Crystals of space group P1 that contain tellurium: effective hole mass, effective electron mass and band gap

This table records the effective hole mass, effective electron mass and band gap obtained for 10 crystals of space group P1 that contain tellurium. All values were calculated with PBE in VASP 6.6.1.

| crystal | hole mass (mₑ) | electron mass (mₑ) | band gap (eV) |
|---|---|---|---|
| Te7Se2 | 0.205 | 0.08 | 0.31 |
| Ga4Ag4TeSeS6 | 0.306 | 0.11 | 0.68 |
| Mg2ZnCdTe4 | 0.317 | 0.12 | 1.33 |
| Mg2Zn2TeSeS2 | 0.438 | 0.18 | 1.44 |
| LiCuAgTeS3I | 0.674 | 0.39 | 1.05 |
| Cs2Ga2Te3S | 1.248 | 0.66 | 1.65 |
| Hf2Sn2Te3Se4S | 0.849 | 0.70 | 0.57 |
| Cs2Ga2TeS3 | 1.619 | 0.80 | 2.46 |
| Li3SbTe4O12 | 2.230 | 1.08 | 2.42 |
| Li3TaTe4O12 | 2.622 | 1.53 | 3.05 |

- As a tendency, the effective electron mass was larger for crystals with a larger effective hole mass.
- Against this tendency, the effective electron mass of Cs2Ga2Te3S (0.66 mₑ) was smaller than that of Hf2Sn2Te3Se4S (0.70 mₑ), even though its effective hole mass was larger (1.248 mₑ against 0.849 mₑ).
- Of the entries, 3 contain lithium. Their mean effective electron mass was 1.00 mₑ, compared with 0.38 mₑ for the others.

The calculations did not settle whether every crystal listed can be made. Some are known only on paper.